The table lists the elastic constant C12 and mean nearest-neighbour distance of 7 crystals of four elements. All values were calculated with PET-OMat-S in UPET 0.3.1.

```
crystal	C12 (GPa)	mean nearest-neighbour distance (Å)
ScCrInC (P-6m2)	74.2	2.336
CdSnSeO2 (P4/mmm)	65.2	2.328
Al3FeNi3Cu (P4mm)	163.3	2.464
CeFeRuP2 (I-4m2)	111.3	2.458
In3Ni6Cu2Ag (P-6m2)	97.4	2.543
NbCrCN (R3m)	187.7	2.098
Cr2Pt2SnSb (R3m)	96.0	2.680
```

Sorting by elastic constant C12 leaves the mean nearest-neighbour distance scattered without a visible pattern.